This table summarizes formation energies of 8 crystals that contain aluminium, as computed at the PBEsol level with SIESTA. Unlike the other columns, the mean atomic mass comes from the formula alone.

| crystal | structure | mean atomic mass (u) | formation energy (eV/atom) |
|---|---|---|---|
| AlIn4Sb5 | Cm | 109.5 | −0.08 |
| Al2GaIn4BSb8 | Cm | 98.0 | 0.05 |
| Al4AgAu | Cccm | 68.8 | −0.10 |
| AlGaAsN | Cm | 46.4 | −0.41 |
| LuScAl4O8 | C2/m | 32.6 | −2.92 |
| Ti3AlO6 | R3 | 26.7 | −3.03 |
| Sc3Al2N5 | I4/mmm | 25.9 | −1.89 |
| Al2O3 | C2/c | 20.4 | −2.89 |

Among all entries, Al2GaIn4BSb8 has the highest formation energy at 0.05 eV/atom, while Ti3AlO6 has the lowest at −3.03 eV/atom. In general, mean atomic mass and formation energy rise together in this set. This does not hold for LuScAl4O8 and Sc3Al2N5: LuScAl4O8 has the higher mean atomic mass (32.6 u against 25.9 u), but its formation energy is lower (−2.92 eV/atom against −1.89 eV/atom). The 3 crystals that contain oxygen have a mean formation energy of −2.95 eV/atom, the others −0.49 eV/atom.